Net spin moment per atom and work function of films with (11-20) faces

Using PBE in Quantum ESPRESSO 7.5, net spin moment per atom and work function were calculated for 20 films with (11-20) faces, and the table gives the results.

```
crystal              crystal structure                     film  net moment per atom (μB)  work function (eV)
FeCo(11-20)                    WC type                    6.2 Å                     2.257                 4.2
FeNi(11-20)                    WC type                    6.3 Å                     1.789                 4.3
MnBi(11-20)                  NiAs type                    4.3 Å                     1.672                 4.2
FePd(11-20)                       R-3m                    5.4 Å                     1.661                 4.4
VMnBi2(11-20)                    P-3m1                    8.4 Å                     1.452                 4.3
Co2Rh(11-20)                 CdI2 type                    6.5 Å                     1.447                 4.4
CoPt(11-20)                       R-3m                    4.1 Å                     1.217                 5.0
MnCdTe2(11-20)                   P-3m1                    6.4 Å                     1.209                 4.9
CoNiCu(11-20)                     P3m1                    6.3 Å                     0.835                 4.4
VMnN2(11-20)                      R-3m                    7.2 Å                     0.786                 4.1
Ni(11-20)                          hcp                    3.7 Å                     0.772                 4.5
CrAgSe2(11-20)                     R3m                    7.5 Å                     0.750                 4.8
CrAgS2(11-20)                      R3m                    5.3 Å                     0.750                 5.1
CrNiTe2(11-20)                       –   8 Å, Te at the surface                     0.680                 4.6
Al3Co3Ni2Pt2(11-20)                  –   8 Å, Co at the surface                     0.613                 4.6
Ni3Ir(11-20)                      R-3m                    5.2 Å                     0.536                 4.8
TiIn(11-20)                    WC type                    4.6 Å                     0.412                 3.9
Ni2Cu(11-20)                 CdI2 type                    5.0 Å                     0.411                 4.4
Co2Cu5Pt7(11-20)                     –  10 Å, Co at the surface                     0.377                 4.7
Ta3V2N5(11-20)                       –    7 Å, V at the surface                     0.341                 4.0
```

No clear link between the net spin moment per atom and the work function can be seen here.